The table below lists the minimum optical phonon frequency, elastic constant C33 and Young's modulus of 12 crystals that contain silver, calculated with PBEsol in VASP.

| crystal | min. optical phonon at Γ (cm⁻¹) | C33 (GPa) | Young's modulus (GPa) |
|---|---|---|---|
| Mg2Ag (I4/mmm) | 156.52 | 53 | 69.89 |
| LaAg3B2 (P6/mmm) | 86.61 | 172 | 146.55 |
| Zn2AgBO4 (I-42m) | 75.55 | 165 | 124.23 |
| Ag3Pt (P6_3/mmc) | 67.19 | 248 | 123.61 |
| MgAgP (P4/nmm) | 66.18 | 143 | 96.12 |
| YAgSe2 (P3m1) | 63.29 | 87 | 42.81 |
| Hf2AgN3 (R-3m) | 60.93 | 385 | 142.43 |
| Ni4CuAgSn2 (P4/mmm) | 60.40 | 170 | 107.41 |
| SrAg2Se2 (P-3m1) | 50.08 | 86 | 46.77 |
| TlAgSe2 (I-42d) | 27.11 | 60 | 35.44 |
| Ag3BrCl2 (I4/mmm) | 25.39 | 81 | 25.09 |
| CdAgHCO3 (P-6m2) | -172.54 | 129 | 32.93 |

In terms of minimum optical phonon frequency, the extremes are Mg2Ag (156.52 cm⁻¹) and CdAgHCO3 (-172.54 cm⁻¹). As a rule, though not in every case, the Young's modulus is higher where the minimum optical phonon frequency is higher. Compare Mg2Ag with Hf2AgN3: the former has the higher minimum optical phonon frequency, at 156.52 cm⁻¹ against 60.93 cm⁻¹, but its Young's modulus of 69.89 GPa is lower than the 142.43 GPa of Hf2AgN3.

Should any phonon frequency in the table be negative, it is to be read as imaginary, and the structure is then not stable in this form.